Calculated degree of spin polarisation near the Fermi level and Fermi velocity of crystals of two elements

The entries of the following table give the degree of spin polarisation near the Fermi level and Fermi velocity of 7 crystals of two elements, as computed with WC in FLEUR. Before these calculations, the structures were relaxed with a different method, PBE. The mean atomic mass listed in the table is obtained from the formula, not from the calculations.

| crystal | mean atomic mass (u) | degree of spin polarisation (%) | mean Fermi velocity (×10⁵ m/s) |
|---|---|---|---|
| ZrV (Cmmm) | 71 | 7.74 | 3.3 |
| IrRu (CsCl type) | 147 | 9.05 | 3.1 |
| FePt3 (Cu3Au type) | 160 | 37.93 | 3.0 |
| FeNi (P4/mmm) | 57 | 40.57 | 4.5 |
| Fe2Ni (CdI2 type) | 57 | 52.40 | 2.9 |
| Ni3Pd (Cmmm) | 71 | 66.37 | 2.8 |
| Ni3Pt (P-6m2) | 93 | 80.65 | 1.9 |

Sorting the crystals by Fermi velocity reveals a general tendency for the degree of spin polarisation near the Fermi level to be lower where the Fermi velocity is higher. Comparing FeNi with IrRu shows a departure from the tendency: FeNi has the higher Fermi velocity (4.5 ×10⁵ m/s versus 3.1 ×10⁵ m/s) but the higher degree of spin polarisation near the Fermi level (40.57 % versus 9.05 %). The 4 crystals that contain nickel have a mean degree of spin polarisation near the Fermi level of 60.00 %, while the mean for the remaining crystals is 18.24 %.